The table lists effective hole mass and band gap for 7 crystals of space group I-4m2, calculated with WC in SIESTA.

```
crystal,hole mass (mₑ),band gap (eV)
LuScV2O8,5.001,2.685
MgZn2SeS2,0.418,2.035
Al5AsP4,0.336,1.359
Be2HgTe2Se,0.220,0.845
Ga5AsP4,0.180,1.420
Cd5Se4S,0.173,0.652
In5AsP4,0.084,0.410
```

At the top of the effective hole mass range is LuScV2O8 with 5.001 mₑ. At the bottom is In5AsP4 with 0.084 mₑ. A larger effective hole mass generally goes with a larger band gap, though not in every case. Al5AsP4 and Ga5AsP4 go against this tendency. Al5AsP4 has the larger effective hole mass (0.336 mₑ against 0.180 mₑ), yet its band gap is smaller: 1.359 eV against 1.420 eV. WC tends to give band gaps below the measured values.